Calculated distance to the site's neighbours and substitution energy of vanadium-doped crystals

Distance to the site's neighbours and substitution energy, calculated with MACE-MPA-0 in MACE, for 11 vanadium-doped crystals. Values are below.

```
crystal,crystal structure,defect,mean distance to neighbours (Å),substitution energy (eV)
ZrAl,WC type,"V-doped, cell of 36 atoms",2.96,0.90
TiAu2,I4/mmm,"V-doped, cell of 27 atoms",2.84,1.33
TiAl4Mo,C2/m,"V-doped, cell of 24 atoms",2.79,-0.02
ZnCdTeSe,P3m1,"V-doped, cell of 32 atoms",2.67,1.49
Cr23C6,Fm-3m,"V-doped, cell of 29 atoms",2.55,-0.23
TiSe2,–,"V-doped, sheet, cell of 36 atoms",2.55,1.28
HfWN2,P-6m2,"V-doped, cell of 36 atoms",2.27,0.02
ZrTiNbN3,I4mm,"V-doped, cell of 30 atoms",2.22,1.40
TaNb3N4,P-6m2,"V-doped, cell of 32 atoms",2.19,0.87
TaNb3C3,R3m,"V-doped, cell of 28 atoms",2.06,0.24
TiCrAlC,P6_3mc,"V-doped, cell of 32 atoms",2.02,0.36
```

For substitution energy, V-doped ZnCdTeSe is at the top with 1.49 eV and V-doped Cr23C6 at the bottom with -0.23 eV. In this table, substitution energy does not track distance to the site's neighbours in any visible way. The 3 crystals that contain carbon average 0.12 eV in substitution energy. The others average 0.91 eV. The defects are neutral. Their energies are for atoms exchanged with the pure elements.